Listed below are minimum direct gap, ionisation energy and electron affinity of 10 films with (010) faces. Every value was calculated with r2SCAN+rVV10 using the unnamed code. All structures come from an earlier relaxation with r2SCAN, a different method.

<table>
<tr><th>crystal</th><th>crystal structure</th><th>film</th><th>minimum direct gap (eV)</th><th>ionisation energy (eV)</th><th>electron affinity (eV)</th></tr>
<tr><td>SnPb4Te2S3(010)</td><td>I4mm</td><td>9.3 Å</td><td>0.54</td><td>4.1</td><td>3.6</td></tr>
<tr><td>Cu2GeSe3(010)</td><td>Cc</td><td>17.9 Å</td><td>0.25</td><td>4.9</td><td>4.7</td></tr>
<tr><td>CdPbAsP(010)</td><td>Cc</td><td>12.9 Å</td><td>0.39</td><td>5.1</td><td>4.7</td></tr>
<tr><td>ZnCd2Hg3Te3S3(010)</td><td>Cm</td><td>19.5 Å</td><td>0.42</td><td>5.5</td><td>5.0</td></tr>
<tr><td>Cd2Hg3Te3Se2(010)</td><td>Cm</td><td>9.2 Å</td><td>1.16</td><td>5.5</td><td>4.3</td></tr>
<tr><td>GaIn3P4(010)</td><td>Cm</td><td>4.1 Å</td><td>2.32</td><td>5.7</td><td>3.6</td></tr>
<tr><td>Al2Ga2AsP3(010)</td><td>Cm</td><td>3.9 Å</td><td>2.48</td><td>6.0</td><td>3.7</td></tr>
<tr><td>PbSO3(010)</td><td>P2_1/m</td><td>10.6 Å</td><td>3.45</td><td>6.3</td><td>2.9</td></tr>
<tr><td>TaVO5(010)</td><td>P2_1/m</td><td>3.7 Å</td><td>2.29</td><td>7.2</td><td>4.9</td></tr>
<tr><td>AlGaO3(010)</td><td>Cc</td><td>11.2 Å</td><td>3.69</td><td>7.4</td><td>3.8</td></tr>
</table>

With 3.69 eV, AlGaO3(010) has the largest minimum direct gap in the table, while Cu2GeSe3(010) has the smallest, 0.25 eV. A tendency is clear: where the minimum direct gap is larger, the ionisation energy is mostly higher too.

Compare SnPb4Te2S3(010) with CdPbAsP(010): SnPb4Te2S3(010) has the larger minimum direct gap, 0.54 eV against 0.39 eV, and still its ionisation energy (4.1 eV) is lower than that of CdPbAsP(010) (5.1 eV). A clear contrast appears between GaIn3P4(010) and TaVO5(010): nearly equal in minimum direct gap (2.32 eV, 2.29 eV), they differ in ionisation energy (5.7 eV, 7.2 eV).